Below are the change in volume per atom and density of states near the Fermi level of 12 zirconium-doped crystals, all calculated in the unnamed plane-wave code at the r2SCAN level.

```
crystal	crystal structure	defect	change in volume (%)	DOS within 0.4 eV of the Fermi level (states/eV per atom)
Ti2Cu	I4/mmm	Zr-doped, cell of 27 atoms	1.52	0.666
TiAlCu2	Heusler	Zr-doped, cell of 32 atoms	1.50	0.407
TiS	WC type	Zr-doped, cell of 36 atoms	1.32	0.271
TiTaC2	R-3m	Zr-doped, cell of 32 atoms	1.01	0.260
Ta2GaC	P6_3/mmc	Zr-doped, cell of 32 atoms	0.98	0.335
MoN	P6_3/mmc	Zr-doped, cell of 72 atoms	0.55	0.383
TaC	rock salt	Zr-doped, cell of 54 atoms	0.54	0.298
HfNi2	cubic Laves	Zr-doped, cell of 24 atoms	0.27	0.694
ThB6	Pm-3m	Zr-doped, cell of 28 atoms	0.09	0.235
Sc2C	CdI2 type	Zr-doped, cell of 27 atoms	-0.27	0.756
YB4	P4/mbm	Zr-doped, cell of 40 atoms	-1.07	0.113
LaZn	CsCl type	Zr-doped, cell of 32 atoms	-2.22	0.905
```

Zr-doped Ti2Cu has the largest change in volume per atom in the table, 1.52 %, and Zr-doped LaZn the smallest, -2.22 %. Sorting by density of states near the Fermi level gives no clear order in change in volume per atom. The 4 crystals that contain titanium average 1.34 % in change in volume per atom, the others -0.14 %.